None of the values in this table are measured. The mean nearest-neighbour distance and band gap of these 10 sheets that contain bromine come from AM05 calculations carried out in SIESTA.

```
crystal     mean nearest-neighbour distance (Å)  band gap (eV)
MnCrS2Br2                                 2.413            0.0
CrNiS2Br2                                 2.342            0.0
CrCoS2Br2                                 2.328            0.0
TiCdBr3Cl3                                2.450            1.7
MgBr2                                     2.699            5.1
TiCdBr5Cl                                 2.499            1.5
NaSbBr4                                   2.844            2.0
AgSbBr4                                   2.824            1.3
TiCdBr6                                   2.555            1.5
LiSbBr4                                   2.791            2.0
```

On the whole, mean nearest-neighbour distance and band gap move in the same direction here. Crystals with a larger mean nearest-neighbour distance mostly show a larger band gap. A counterexample is AgSbBr4, which has a larger mean nearest-neighbour distance than TiCdBr3Cl3 (2.824 Å against 2.450 Å) and still a band gap that is smaller (1.3 eV against 1.7 eV). Averaged over the 3 crystals that contain sulfur, the band gap is 0.0 eV, compared with 2.2 eV for the remaining ones.